Films that contain silver, calculated electron affinity, ionisation energy and band gap

The table lists the electron affinity, ionisation energy and band gap of 8 films that contain silver, as calculated with PBE in CP2K. All structures had been relaxed beforehand, with r2SCAN.

| crystal | crystal structure | film | electron affinity (eV) | ionisation energy (eV) | band gap (eV) |
|---|---|---|---|---|---|
| AgGaS2(110) | I-42d | 6.1 Å | 3.961 | 6.0 | 2.03 |
| InAgS2(110) | I-42d | 6.3 Å | 4.255 | 5.8 | 1.59 |
| Ag2CO3(001) | P2_1/m | 4.9 Å | 4.319 | 5.8 | 1.47 |
| Ag3PS4(100) | Pmn2_1 | 15.1 Å | 3.989 | 5.6 | 1.61 |
| InAgSe2(110) | I-42d | 12.9 Å | 4.708 | 5.6 | 0.85 |
| Ag4WO4(001) | I4/mmm | 7.3 Å | 4.897 | 5.1 | 0.16 |
| SrAgAs(11-20) | P6_3/mmc | 8.9 Å | 3.433 | 3.7 | 0.23 |
| BaAgBi(11-20) | P6_3/mmc | 9.8 Å | 3.078 | 3.5 | 0.40 |

For AgGaS2(110), a band gap of 2.03 eV is calculated, which is the largest in the table. The smallest band gap is that of Ag4WO4(001), 0.16 eV. In general, the band gap is larger where the ionisation energy is higher.

Ag2CO3(001) and Ag3PS4(100) go against this. Although the ionisation energy of Ag2CO3(001) (5.8 eV) is higher than that of Ag3PS4(100) (5.6 eV), a smaller band gap is obtained for Ag2CO3(001): 1.47 eV against 1.61 eV. Averaged over the 3 crystals that contain sulfur, the band gap is 1.74 eV. For the remaining crystals, the average is 0.62 eV.